### Density, mean nearest-neighbour distance and band gap in crystals of space group P4_2/mnm from calculations

I calculated the density, mean nearest-neighbour distance and band gap of 6 crystals of space group P4_2/mnm with r2SCAN. The program used was the unnamed code. The results are collected in the table. Unlike the other values, the mean atomic mass is not a result of the calculations. It is taken from the formula.

| crystal | density (g/cm³) | mean atomic mass (u) | mean nearest-neighbour distance (Å) | band gap (eV) |
|---|---|---|---|---|
| MgF2 | 3.18 | 20.8 | 1.98 | 8.07 |
| Al2MoO6 | 4.73 | 27.3 | 1.89 | 1.22 |
| V2WO6 | 6.70 | 42.4 | 1.94 | 0.00 |
| Ga2MoO6 | 5.93 | 36.8 | 1.92 | 1.01 |
| CdSe | 5.24 | 95.7 | 2.63 | 1.21 |
| In2MoO6 | 6.32 | 46.8 | 1.97 | 1.34 |

The band gap and the density seem to move in opposite directions. There may be exceptions to this. The trend does not hold for In2MoO6 and CdSe. In2MoO6 has a band gap of 1.34 eV, while CdSe has 1.21 eV. However, In2MoO6 has a density of 6.32 g/cm³, which is higher than the 5.24 g/cm³ of CdSe. Of all crystals in the table, MgF2 has the largest band gap, at 8.07 eV. V2WO6 has the smallest band gap, at 0.00 eV.